We calculated the band gaps of 12 crystals that contain tellurium with PBEsol+D3. The calculations were run in GPAW 26.7.0. The results are in the table. Before these calculations, the structures had been relaxed with a different method, r2SCAN. The mean atomic mass is fixed by the formula. The calculations do not change it.

```
crystal          structure  mean atomic mass (u)  band gap (eV)
BeCd5Te4Se2           P3m1                 103.3           0.20
MgTe           zinc blende                  76.0           2.32
Hg4TeSeS2             P3m1                 134.1           0.00
ZnCd5Te4Se2           P3m1                 108.0           0.23
Zn4TeSeS2             P3m1                  66.5           0.21
ZnTe           zinc blende                  96.5           1.14
MgZnTe2              P-4m2                  86.2           1.49
MgCd2TeSe2          Cmc2_1                  89.1           0.56
Mg5Te3Se2             C2/m                  66.2           0.82
In4CuAgAs2Te4         C222                 107.6           0.00
Cd6TeSe4S               Cm                  95.8           0.32
Cd3TeSe2            Cmc2_1                 103.8           0.18
```

In most cases, a larger band gap goes with a lower mean atomic mass. There may be exceptions. The trend does not hold for ZnTe and Zn4TeSeS2. ZnTe has a band gap of 1.14 eV and Zn4TeSeS2 one of 0.21 eV. Still, the mean atomic mass of ZnTe is higher: 96.5 u against 66.5 u. The 4 crystals that contain magnesium have a mean band gap of 1.30 eV. For the rest, the mean is 0.28 eV.